The table lists the band gaps of 9 crystals that contain boron, calculated with r2SCAN in Quantum ESPRESSO. Geometries come from a separate, earlier relaxation with LDA. The column of mean atomic mass is fixed by the composition and does not depend on the calculations.

```
crystal  structure  band gap (eV)  mean atomic mass (u)
CrWB2         Amm2            0.0                    64
LiBS2         P3m1            1.0                    20
AlB2N3      P6_3mc            4.4                    15
Fe2B        I4/mcm            0.0                    41
LiBO2         P3m1            4.7                    12
KLi2BN2     I4/mmm            4.1                    15
Co2B        I4/mcm            0.0                    43
BN        wurtzite            5.7                    12
Ni2B        I4/mcm            0.0                    43
```

Ordered by band gap, the crystals fall roughly into the reverse order of mean atomic mass. A mean band gap of 4.7 eV is found for the 3 crystals that contain nitrogen, compared with 1.0 eV for all others.